This table gives calculated Fermi velocity and basal-plane product of resistivity and mean free path for 8 crystals of space group I4/mmm. The method is PBEsol, and the calculations were done in the unnamed code.

```
crystal  mean Fermi velocity (×10⁵ m/s)  basal-plane product of resistivity and mean free path (×10⁻¹⁶ Ω m²)
V2Mo                               4.15                                                                 4.77
Ti2Mo                              2.63                                                                 5.22
Nb2Mo                              5.63                                                                 5.45
Hf2Mo                              3.25                                                                 6.04
In                                16.08                                                                 7.31
InAu2                             11.24                                                                 8.64
AgAu2                             11.87                                                                 9.36
Au2Pd                              9.19                                                                11.66
```

Among these crystals, Au2Pd has the largest basal-plane product of resistivity and mean free path (11.66 ×10⁻¹⁶ Ω m²) and V2Mo the smallest basal-plane product of resistivity and mean free path (4.77 ×10⁻¹⁶ Ω m²). The basal-plane product of resistivity and mean free path mostly follows the Fermi velocity. A higher Fermi velocity usually comes with a larger basal-plane product of resistivity and mean free path. Compare In with Au2Pd. With 16.08 ×10⁵ m/s against 9.19 ×10⁵ m/s, In has the higher Fermi velocity. Its basal-plane product of resistivity and mean free path, however, is smaller, at 7.31 ×10⁻¹⁶ Ω m² against 11.66 ×10⁻¹⁶ Ω m². Taken as a group, the 3 crystals that contain gold have a mean basal-plane product of resistivity and mean free path of 9.89 ×10⁻¹⁶ Ω m². The remaining crystals have a mean of 5.76 ×10⁻¹⁶ Ω m².